# Table of volume per atom and Drude plasma energy for crystals of two elements

Listed are 13 crystals of two elements with their volume per atom and Drude plasma energy, all calculated with r2SCAN as implemented in the unnamed code.

| crystal | volume per atom (Å³) | Drude plasma energy (eV) |
|---|---|---|
| Ag3Sn (Cu3Au type) | 18.86 | 8.09 |
| Sc2Co (I4/mcm) | 18.46 | 3.28 |
| AuSn (CsCl type) | 21.77 | 9.33 |
| Ta2Si (CdI2 type) | 17.51 | 4.18 |
| TaCo3 (Cu3Au type) | 11.67 | 4.40 |
| HfCd3 (I4/mmm) | 20.98 | 4.84 |
| Cu2Pt (I4/mmm) | 12.75 | 7.24 |
| TiAl (P4/mmm) | 16.06 | 4.98 |
| Cu2Pt (cubic Laves) | 12.60 | 6.46 |
| Ga3Ni2 (P-3m1) | 13.58 | 5.55 |
| TiOs (CsCl type) | 14.62 | 4.20 |
| SrIr2 (cubic Laves) | 19.00 | 3.45 |
| NbW3 (P4/mmm) | 16.33 | 7.00 |

AuSn has the largest volume per atom in the table (21.77 Å³), and TaCo3 has the smallest volume per atom (11.67 Å³). In this set, Drude plasma energies and volumes per atom vary without any clear connection.